## Calculated density of states near the Fermi level and maximum shift of a host atom of gallium vacancies in crystals that contain gallium

Here we give the density of states near the Fermi level and maximum shift of a host atom of 8 gallium vacancies in crystals that contain gallium. The values come from PBEsol calculations in the unnamed code.

| crystal | crystal structure | defect | DOS within 0.4 eV of the Fermi level (states/eV per atom) | max. shift of a host atom (Å) |
|---|---|---|---|---|
| Ga3InSb2As2 | Pmm2 | Ga vacancy (site 1 of 2), cell of 31 atoms | 0.3 | 0.67 |
| MnGaPt | P6_3/mmc | Ga vacancy, cell of 35 atoms | 0.6 | 0.93 |
| Ga3Pt2 | P-3m1 | Ga vacancy (6-fold site), cell of 29 atoms | 0.3 | 0.13 |
| BaGa6Ir | P4/mmm | Ga vacancy (next to 5 Ga), cell of 31 atoms | 0.4 | 0.04 |
| SrGa2NiPt | P4/nmm | Ga vacancy (4-fold site), cell of 29 atoms | 0.5 | 0.08 |
| Be3Ga | P-6m2 | Ga vacancy, cell of 47 atoms | 0.2 | 0.11 |
| ZrTi2Ga4 | I4/mmm | Ga vacancy, cell of 27 atoms | 0.8 | 0.08 |
| GaBSb2 | R3m | Ga vacancy, cell of 27 atoms | 0.2 | 0.44 |

Of all crystals here, the Ga vacancy in MnGaPt has the largest maximum shift of a host atom. Its value is 0.93 Å. The smallest maximum shift of a host atom belongs to the Ga vacancy in BaGa6Ir, with 0.04 Å. No clear pattern connects the density of states near the Fermi level with the maximum shift of a host atom in this table.